### Band gap, density and volume per atom in crystals that contain sulfur

Calculations with r2SCAN+D3(BJ)-ATM, performed in the unnamed plane-wave code, provide the band gap, density and volume per atom of 8 crystals that contain sulfur, which are shown in the table. The mean atomic mass needs no calculation, since it is determined by the formula of each crystal.

<table>
<tr><th>crystal</th><th>mean atomic mass (u)</th><th>band gap (eV)</th><th>density (g/cm³)</th><th>volume per atom (Å³)</th></tr>
<tr><td>SnTeS (P4_2mc)</td><td>93</td><td>0.0</td><td>4.9</td><td>31.18</td></tr>
<tr><td>Hg8Te2Se3S3 (P3m1)</td><td>137</td><td>0.0</td><td>7.8</td><td>29.24</td></tr>
<tr><td>LiNbS3 (R3c)</td><td>39</td><td>1.0</td><td>3.4</td><td>19.15</td></tr>
<tr><td>Ta2SeS (P-6m2)</td><td>118</td><td>0.0</td><td>12.1</td><td>16.24</td></tr>
<tr><td>Ga2CuPS2 (I-4m2)</td><td>50</td><td>0.8</td><td>4.4</td><td>18.96</td></tr>
<tr><td>SnS2 (P6_3mc)</td><td>61</td><td>1.6</td><td>4.3</td><td>23.27</td></tr>
<tr><td>Zn2Hg2Te3S (Pmm2)</td><td>118</td><td>0.3</td><td>6.8</td><td>28.91</td></tr>
<tr><td>ReMo3S8 (P-6m2)</td><td>61</td><td>0.0</td><td>5.6</td><td>18.09</td></tr>
</table>

Averaged over the 3 crystals that contain tellurium, the band gap is 0.1 eV. For the remaining crystals the mean is 0.7 eV. As a rule, though not without exceptions, the crystals whose density is higher are those whose band gap is smaller. Not every pair follows this rule. With 6.8 g/cm³ against 4.9 g/cm³, Zn2Hg2Te3S has a higher density than SnTeS, but its band gap is larger: 0.3 eV compared with 0.0 eV.